## Density and lattice parameter a of crystals with the zinc-blende structure

What follows is a table of density and lattice parameter a for 15 crystals with the zinc-blende structure, computed with HF in VASP 6.6.1. Keep in mind that the mean atomic mass is simply worked out from the formula.

| crystal | density (g/cm³) | mean atomic mass (u) | a (Å) |
|---|---|---|---|
| BN | 3.5 | 12 | 3.60 |
| MgO | 2.8 | 20 | 4.55 |
| BeS | 2.3 | 21 | 4.93 |
| BP | 2.9 | 21 | 4.57 |
| MgS | 2.0 | 28 | 5.72 |
| NiO | 5.6 | 37 | 4.45 |
| ZnS | 3.7 | 49 | 5.58 |
| GaP | 3.9 | 50 | 5.54 |
| BeTe | 4.9 | 68 | 5.69 |
| CdS | 4.4 | 72 | 6.03 |
| GaAs | 5.1 | 72 | 5.73 |
| InP | 4.6 | 73 | 5.97 |
| InAs | 5.4 | 95 | 6.14 |
| SnSe | 3.9 | 99 | 6.94 |
| HgS | 6.9 | 116 | 6.06 |

The highest density in the table belongs to HgS at 6.9 g/cm³, and the lowest to MgS at 2.0 g/cm³. By and large, the density is higher for crystals whose mean atomic mass is higher. An exception shows up with SnSe, whose mean atomic mass of 99 u is higher than that of NiO (37 u). Its density, 3.9 g/cm³, is nonetheless lower than the 5.6 g/cm³ of NiO. Although its atoms are heavier, SnSe is less dense than NiO, because they take up more room: 41.7 Å³ per atom against 11.0 Å³. Density is mean atomic mass over volume per atom, so the extra space outweighs the extra mass. Each heavier member of the group gives a larger value of density: ZnS 3.7 g/cm³, CdS 4.4 g/cm³, HgS 6.9 g/cm³.